For 12 crystals that contain magnesium, the minimum direct gaps were calculated with PW91 using SIESTA 5.4.2. The results are given in the table below. The geometries used here were taken from earlier relaxations with PBE. The values of mean atomic mass were taken from the formulas and were not part of the computed results.

| crystal | structure | minimum direct gap (eV) | mean atomic mass (u) |
|---|---|---|---|
| Lu2MgSe4 | spinel | 1.39 | 98.59 |
| MgIn2Se4 | spinel | 0.75 | 81.40 |
| Y2MgSe4 | spinel | 1.32 | 74.00 |
| MgSc2Se4 | spinel | 1.12 | 61.44 |
| MgZn2SeS2 | P3m1 | 1.82 | 49.69 |
| MgZnSn2O6 | Cm | 1.67 | 42.31 |
| MgZn2O3 | Imm2 | 1.55 | 33.84 |
| MgSc6HfO12 | C2 | 4.03 | 33.23 |
| Mg2SiSnN4 | I-4 | 2.47 | 31.43 |
| MgZnO2 | Cm | 1.98 | 30.42 |
| Mg5ZnO6 | C2/m | 3.77 | 23.57 |
| MgSc2Si2O8 | P-3c1 | 4.87 | 22.95 |

The minimum direct gap was largest for MgSc2Si2O8 (4.87 eV) and smallest for MgIn2Se4 (0.75 eV). On the whole, the mean atomic mass and the minimum direct gap moved in opposite directions: crystals whose mean atomic mass was higher mostly had a smaller minimum direct gap. Compared with MgSc2Se4, Lu2MgSe4 had a higher mean atomic mass (98.59 u against 61.44 u) but a larger minimum direct gap (1.39 eV against 1.12 eV), contrary to the trend. A mean minimum direct gap of 1.28 eV was found for the 5 crystals that contain selenium, against 2.91 eV for the others.